# Crystals that contain dysprosium: calculated net spin moment per atom outside the frozen 4f shells and formation energy

Below are 8 crystals that contain dysprosium. For each one, VASP 6.6.1 calculations at the PBE level give the net spin moment per atom outside the frozen 4f shells and formation energy shown.

```
crystal              net moment per atom, without frozen 4f (μB)  formation energy (eV/atom)
DyFe4Bi12 (Immm)                                           0.000                       0.105
Dy2AlFe2Ge4 (Cmce)                                         0.000                      −0.428
Dy2Al12Ni (P4/nbm)                                         0.000                      −0.288
SmDy2Mn2Ge2 (Pbcm)                                         0.000                      −0.417
Dy4VFe3Sn7 (Pmm2)                                          0.047                      −0.251
Ba3DyFeS6 (R-3c)                                           0.091                      −1.971
Dy2FeSn3 (P6_3/mmc)                                        0.318                      −0.323
Dy2ZnFe2 (Fdd2)                                            0.590                      −0.033
```

This set of crystals shows no clear link between formation energy and net spin moment per atom outside the frozen 4f shells.